Crystals of space group P3m1 that contain platinum, with calculated density of states near the Fermi level and density

This entry gives density of states near the Fermi level and density for 9 crystals of space group P3m1 that contain platinum. The values come from r2SCAN calculations in GPAW. Mean atomic mass comes from the formula alone, not from the calculations.

\begin{tabular}{lrrr}
\hline
crystal & mean atomic mass (u) & DOS within 0.2 eV of the Fermi level (states/eV per atom) & density (g/cm³) \\
\hline
CoNiPtSi6 & 53.47 & 0.2 & 6.42 \\
Al3NiPt & 66.94 & 0.2 & 7.48 \\
Al2CuPt2 & 101.53 & 0.4 & 10.72 \\
CoPtMo2 & 111.48 & 0.9 & 12.70 \\
FeNiPt2 & 126.17 & 0.9 & 15.30 \\
CoNiPt2 & 126.95 & 1.0 & 15.67 \\
CuPt & 129.31 & 0.5 & 15.64 \\
NiPt2Rh & 137.94 & 1.1 & 16.09 \\
InHgPt & 170.16 & 0.4 & 12.76 \\
\hline
\end{tabular}

The density of states near the Fermi level follows the density in most cases. A higher density tends to mean a higher density of states near the Fermi level. CuPt goes against this: its density is higher than that of CoPtMo2 (15.64 g/cm³ against 12.70 g/cm³), yet its density of states near the Fermi level is lower (0.5 states/eV per atom against 0.9 states/eV per atom). Compare CoNiPt2 with CuPt. Density: 15.67 g/cm³ and 15.64 g/cm³, nearly the same. Density of states near the Fermi level: 1.0 states/eV per atom and 0.5 states/eV per atom, clearly different.